**Results: band gaps of crystals that contain indium**

In the table, 10 crystals that contain indium are listed together with their band gaps, obtained from PBE0 calculations performed in the unnamed plane-wave code. The geometries were taken from an earlier relaxation with LDA. Mean atomic masses were derived from the formulas and are not outputs of the calculations.

| crystal | band gap (eV) | mean atomic mass (u) |
|---|---|---|
| InSb (wurtzite) | 1.218 | 118.29 |
| InAs (wurtzite) | 1.216 | 94.87 |
| InP (wurtzite) | 2.312 | 72.90 |
| Ga2In3As2P3 (Imm2) | 2.014 | 72.67 |
| InN (wurtzite) | 1.454 | 64.41 |
| AlIn3P4 (P-43m) | 2.876 | 61.92 |
| Y2ScInN4 (R-3m) | 2.497 | 49.20 |
| ScInCdO4 (R3m) | 3.533 | 48.03 |
| InGaZnO4 (R3m) | 3.846 | 44.85 |
| InAlN2 (P3m1) | 2.899 | 42.45 |

The smallest band gap was calculated for InAs, 1.216 eV, whereas InGaZnO4 reaches the largest band gap in the set, 3.846 eV. An inverse relation between mean atomic mass and band gap is observed: a higher mean atomic mass mostly goes with a smaller band gap. This does not hold for InP compared with InN. With a higher mean atomic mass, 72.90 u versus 64.41 u, InP nonetheless has a larger band gap, 2.312 eV versus 1.454 eV.